This brief covers 8 point defects in crystals that contain selenium. The defect formation energy and gap between filled and empty levels in the table come from my PBE calculations in VASP.

```
crystal     crystal structure                                                                      defect  defect formation energy (eV)  gap between filled and empty levels (eV)
GaInTeSe                    –                                  Se-on-Te antisite, sheet, cell of 36 atoms                        -0.403                                      1.38
Ga2SeS                      –                                          S vacancy, sheet, cell of 35 atoms                         2.966                                      0.82
HfTeSe                      –                                  Te-on-Se antisite, sheet, cell of 36 atoms                         0.659                                      0.41
Pb4TeSeS2                 R3m  S-on-Se antisite, −2% biaxial strain in the (0001) plane, cell of 32 atoms                         0.057                                      0.29
MgCd2Te2Se               P3m1                                                Mg vacancy, cell of 23 atoms                         3.858                                      0.00
ZnCdSeS                  P3m1                         Cd vacancy (next to 3 S and 1 Se), cell of 31 atoms                         3.423                                      0.00
Bi2Te2Se                    –                                  Bi-on-Se antisite, sheet, cell of 35 atoms                         1.948                                      0.00
Cd4Hg2Se5S               P3m1                                  Cd vacancy (site 4 of 4), cell of 35 atoms                         3.064                                      0.00
```

For the 3 entries that contain cadmium, the mean gap between filled and empty levels comes to 0.00 eV. For the others it is 0.58 eV. The defect formation energy and the gap between filled and empty levels tend to move in opposite directions in this table. The S vacancy in Ga2SeS and the S-on-Se antisite in Pb4TeSeS2 do not fit the tendency. With 2.966 eV against 0.057 eV, the S vacancy in Ga2SeS has the higher defect formation energy, while its gap between filled and empty levels of 0.82 eV is larger than the 0.29 eV of the S-on-Se antisite in Pb4TeSeS2.